**Debye temperature and Young's modulus of crystals that contain potassium**

I ran PBE calculations in VASP on 14 crystals that contain potassium to get their Debye temperature and Young's modulus. The table gives the results.

```
crystal            structure  elastic Debye temperature (K)  Young's modulus (GPa)
KLaSn2O6               Fm-3m                          513.6                  214.8
KCoF3       cubic perovskite                          370.8                   70.7
K3NaH4                  Pmmm                          332.6                   26.9
KPdF3       cubic perovskite                          288.7                   54.2
KNa3Cl4                Pm-3m                          279.6                   31.5
K2Sn2SbP                P3m1                          198.7                   36.0
RbKCl2                P4/mmm                          185.4                   21.1
K2Sn2SbAs               P3m1                          184.8                   33.8
Cs2Rb3KBr6              Cmmm                          130.7                   17.1
Cs3KSe6                   Cm                          116.7                   14.0
Cs3KAg2As2                Pm                          113.4                   15.4
K2InTl                 F-43m                          112.9                   15.3
Cs3KAg2Sb2                Pm                          106.5                   14.5
CsKI2                  P-3m1                          101.9                   11.4
```

There is a tendency for the Debye temperature to be higher in crystals whose Young's modulus is higher, but it does not hold for every pair. An exception I find is K2Sn2SbP, whose Young's modulus (36.0 GPa) is higher than that of K3NaH4 (26.9 GPa) while its Debye temperature (198.7 K) is lower than that of K3NaH4 (332.6 K). The highest Debye temperature here belongs to KLaSn2O6, at 513.6 K. At the other end is CsKI2, with 101.9 K.